### A table of crystals that contain sulfur with their volume per atom, density and formation energy

Each row is one of 7 crystals that contain sulfur. The volume per atom, density and formation energy come from calculations with PET-OMat-S. The program was UPET.

```
crystal     structure  volume per atom (Å³)  density (g/cm³)  formation energy (eV/atom)
ZnHg8Te6S3       P31m                32.674              7.1                       -0.16
Pb4Te2SeS      P4/mmm                32.200              7.7                       -0.43
Co3S4           Fd-3m                14.299              5.1                       -0.45
PbSnS3           Pnma                25.192              5.6                       -0.45
Li2Cu2MoS4      I-42m                18.345              3.7                       -0.55
SrAg2S2      I4_1/amd                24.495              5.0                       -0.92
MgZn2S3            Cm                21.159              3.3                       -1.01
```

ZnHg8Te6S3 has the largest volume per atom in the table, at 32.674 Å³. Co3S4 has the smallest volume per atom, at 14.299 Å³. Here density and volume per atom mostly rise together. A higher density usually comes with a larger volume per atom. Co3S4 is an exception. Its density is higher than that of MgZn2S3 (5.1 g/cm³ against 3.3 g/cm³). Yet its volume per atom is smaller: 14.299 Å³ against 21.159 Å³. Density is mass per atom over volume per atom. Using u and Å³, the conversion factor to g/cm³ is 1.6605.